### Computed values of maximum atomic spin moment and volume per atom for crystals that contain iron

For 13 crystals that contain iron, the maximum atomic spin moment and volume per atom were calculated with PBEsol, using VASP 6.6.1, and are given below.

<table>
<tr><th>crystal</th><th>structure</th><th>max. spin moment of an atom (μB)</th><th>volume per atom (Å³)</th></tr>
<tr><td>CrFe2B3</td><td>Amm2</td><td>1.6</td><td>8.0</td></tr>
<tr><td>MnFeNi6</td><td>Fm-3m</td><td>3.2</td><td>10.7</td></tr>
<tr><td>NaHf2FeO6</td><td>I-42m</td><td>3.9</td><td>12.0</td></tr>
<tr><td>Ba2FeTeO6</td><td>Fm-3m</td><td>3.7</td><td>13.6</td></tr>
<tr><td>FeCoTe2</td><td>Imm2</td><td>1.6</td><td>17.1</td></tr>
<tr><td>Fe2PO5</td><td>I4_1/amd</td><td>3.7</td><td>11.1</td></tr>
<tr><td>FeNi2Re</td><td>Pmmm</td><td>2.2</td><td>11.6</td></tr>
<tr><td>Nb4FeS8</td><td>F-43m</td><td>3.2</td><td>18.5</td></tr>
<tr><td>Fe2AsCl</td><td>R3m</td><td>2.8</td><td>14.9</td></tr>
<tr><td>Fe6RuGe</td><td>P4/mmm</td><td>2.4</td><td>11.5</td></tr>
<tr><td>Fe7Pd6Pt</td><td>P4/mmm</td><td>2.9</td><td>13.2</td></tr>
<tr><td>FeNi2Pt</td><td>P4/mmm</td><td>3.0</td><td>11.9</td></tr>
<tr><td>FeNi2Pt</td><td>Cmmm</td><td>2.9</td><td>12.0</td></tr>
</table>

Within this table, no clear connection was found between the volume per atom of a crystal and its maximum atomic spin moment.